**Crystals of space group P3m1 compared by density, volume per atom and density of states near the Fermi level**

Values: density, volume per atom and density of states near the Fermi level of 9 crystals of space group P3m1, obtained from rev-vdW-DF2 calculations run in CP2K. Mean atomic mass comes from the formula, not from the calculations.

```
crystal    density (g/cm³)  volume per atom (Å³)  DOS within 0.2 eV of the Fermi level (states/eV per atom)  mean atomic mass (u)
Ge3PbC4              5.845                  16.8                                                      0.506                  59.1
TaSnSe2S2            6.444                  22.4                                                      0.498                  87.0
CuAgSnBi             8.841                  23.4                                                      0.410                 124.8
ZrWSe4               7.015                  23.3                                                      0.354                  98.5
WSnSe4               7.048                  24.3                                                      0.309                 103.1
TiPbSe2S2            5.561                  23.7                                                      0.274                  79.5
HfTaSnS6             5.769                  21.4                                                      0.271                  74.5
HfTaNbC3            11.808                  11.4                                                      0.266                  81.4
GePb5C4              8.590                  22.4                                                      0.214                 115.7
```

- The highest density belongs to HfTaNbC3 (11.808 g/cm³), the lowest to TiPbSe2S2 (5.561 g/cm³).
- Broadly, mean atomic mass and density rise together, so a higher mean atomic mass usually means a higher density.
- Compare WSnSe4 and HfTaNbC3: the mean atomic mass is 103.1 u against 81.4 u, so higher for WSnSe4, but the density of WSnSe4, 7.048 g/cm³, is lower than the 11.808 g/cm³ of HfTaNbC3.
- WSnSe4 has heavier atoms than HfTaNbC3, yet is less dense. The reason is the room they take up, 24.3 Å³ per atom against 11.4 Å³.
- Averaged over the 3 crystals that contain sulfur, the density is 5.925 g/cm³, against 8.191 g/cm³ for the remainder.